Densities for a set of crystals that contain dysprosium

Table contents: densities of 12 crystals that contain dysprosium, from MACE-MPA-0 calculations performed with MACE. The mean atomic mass is not a calculated quantity. It follows directly from the chemical formula.

```
crystal              mean atomic mass (u)  density (g/cm³)
LaDyRu6BC3 (P-6m2)                     80            10.10
LaDyRu6B3C (P-6m2)                     79             9.79
DyBi (rock salt)                      186             9.71
DyBi (NiAs type)                      186             9.50
Dy2TeO2 (I4/mmm)                       97             8.44
DyBi2ClO4 (P4/mmm)                     85             8.15
Dy2TaNbO8 (P2)                         61             7.98
RbDyPdO3 (Imm2)                        67             7.28
Li2DyIn (Heusler)                      73             6.03
DyAl2 (cubic Laves)                    72             5.88
SrCaDySbO6 (F-43m)                     51             5.79
DyVO4 (I4_1/amd)                       46             5.52
```

The data show a general trend of density rising with mean atomic mass. For DyBi (NiAs type) and LaDyRu6BC3 the trend does not hold: DyBi (NiAs type) has the higher mean atomic mass (186 u, 80 u for LaDyRu6BC3), and its density of 9.50 g/cm³ is lower than the 10.10 g/cm³ of LaDyRu6BC3.

The volume per atom of DyBi (NiAs type) (32.48 Å³) exceeds that of LaDyRu6BC3 (13.08 Å³). Because density is mean atomic mass over volume per atom, this is why DyBi (NiAs type) is less dense although its atoms are heavier. The highest density is found for LaDyRu6BC3, the lowest density for DyVO4.